In this table, 7 crystals that contain phosphorus appear with their volume per atom and band gap. None of the numbers were measured. All were calculated with r2SCAN in VASP 6.6.1.

| crystal | structure | volume per atom (Å³) | band gap (eV) |
|---|---|---|---|
| Zn3As2P4 | P-43m | 20.305 | 0.000 |
| GdPd2P2 | I4/mmm | 16.629 | 0.000 |
| In4Sb2AsP | I-4 | 30.886 | 0.201 |
| RuAsP | Pmn2_1 | 15.692 | 0.492 |
| FeP2 | Pnnm | 12.551 | 0.655 |
| K2AgP | Cmcm | 28.107 | 1.450 |
| Al5AsP4 | Cm | 20.932 | 1.824 |

Sorting the entries by band gap does not put them in any recognisable order of volume per atom.